## Calculated bulk modulus, Debye temperature, elastic constant C11 and longitudinal speed of sound of crystals that contain thallium

All of the numbers in the following table come from calculations with PBEsol, run in Quantum ESPRESSO 7.5. They give the bulk modulus, Debye temperature, elastic constant C11 and longitudinal speed of sound of 12 crystals that contain thallium.

| crystal | structure | bulk modulus (GPa) | elastic Debye temperature (K) | C11 (GPa) | longitudinal speed of sound (km/s) |
|---|---|---|---|---|---|
| TlI | rock salt | 18.5 | 101.7 | 48.27 | 2.0 |
| TlBr | rock salt | 21.4 | 107.3 | 49.98 | 2.2 |
| LiTl | CsCl type | 33.1 | 179.0 | 47.51 | 2.6 |
| YTlTe2 | R-3m | 36.2 | 183.3 | 62.75 | 3.1 |
| MgTl | CsCl type | 39.2 | 101.5 | 43.12 | 2.4 |
| YTlSe2 | R-3m | 45.2 | 215.3 | 79.23 | 3.4 |
| TlAgSe2 | I-42d | 49.8 | 150.6 | 58.71 | 3.1 |
| LaTl3 | Cu3Au type | 55.3 | 162.9 | 81.20 | 2.8 |
| La3TlC | Pm-3m | 60.4 | 239.8 | 114.04 | 3.8 |
| GaTlAsP | R3m | 61.0 | 256.1 | 109.21 | 4.0 |
| LiTlC | half-Heusler | 81.9 | 346.4 | 186.34 | 4.2 |
| NaTlO2 | R-3m | 84.4 | 320.0 | 170.36 | 4.2 |

Reading down the column, we find that the elastic constant C11 is highest for LiTlC, at 186.34 GPa, and lowest for MgTl, at 43.12 GPa. As a rule of thumb for this table, a higher longitudinal speed of sound mostly comes with a higher elastic constant C11, even if not every pair of crystals follows it.

The comparison of LiTl with TlBr goes against the trend. Although LiTl has the higher longitudinal speed of sound of the two, 2.6 km/s rather than 2.2 km/s, its elastic constant C11 is lower: 47.51 GPa against 49.98 GPa. Likewise, MgTl and TlI do not follow the pattern. With 2.4 km/s, MgTl has the higher longitudinal speed of sound, compared with 2.0 km/s for TlI, and yet the elastic constant C11 of MgTl, which is 43.12 GPa, is lower than that of TlI, which is 48.27 GPa.